The table lists the density and volume per atom of 13 crystals of three elements, calculated with PBE+U in SIESTA 5.4.2.

| crystal | structure | density (g/cm³) | volume per atom (Å³) |
|---|---|---|---|
| YTaO4 | P-4m2 | 7.9 | 11.666 |
| PbTiO3 | P4mm | 7.8 | 12.946 |
| HfTiO4 | Pmmn | 7.5 | 10.780 |
| V2Pb3O8 | C2 | 6.8 | 15.968 |
| TiSnO3 | cubic perovskite | 5.7 | 12.455 |
| CrWO6 | P4mm | 4.9 | 14.081 |
| NaNiO2 | C2/m | 4.6 | 10.283 |
| CsCaF3 | cubic perovskite | 4.1 | 18.812 |
| NaMnO2 | P-1 | 4.0 | 11.365 |
| CaTiO3 | Imma | 3.9 | 11.691 |
| Rb3RuF6 | I4/mmm | 3.8 | 20.337 |
| Li8SnO6 | R-3 | 3.2 | 9.284 |
| ZrSiO4 | F-43m | 2.1 | 23.945 |

Among the listed crystals, volume per atom is largest for ZrSiO4 (23.945 Å³) and smallest for Li8SnO6 (9.284 Å³). Within this table, density does not follow volume per atom in any evident way. Density equals the mean atomic mass divided by the volume per atom. With mass in u and volume in Å³, the quotient is multiplied by 1.6605 to give g/cm³.